## A table of crystals that contain niobium with volume per atom and density

Here are 8 crystals that contain niobium. We calculated their volume per atom and density with PET-OMat-S, using UPET.

```
crystal     structure  volume per atom (Å³)  density (g/cm³)
NbFeCo3Cu3      P-4m2                  12.1             8.86
Nb2W             Fmmm                  17.5            11.70
Nb2VN3          P-6m2                  10.3             7.47
MgNbOs2C4        P4mm                  12.0             9.41
Ta3NbN4O4          P1                  10.9             9.56
TaNbW2S8         Cmmm                  19.6             6.32
TaNbC2          P-3m1                  11.3            10.92
ZrHf2NbO8        Amm2                  11.2             8.25
```

Which crystal has the largest volume per atom? That's TaNbW2S8, at 19.6 Å³. The smallest belongs to Nb2VN3, at 10.3 Å³. Compare the density with the volume per atom. There's no clear pattern in this table. The density comes from two numbers. One is the mean atomic mass, in u. The other is the volume per atom, in Å³. Divide the first by the second and multiply by 1.6605 for g/cm³.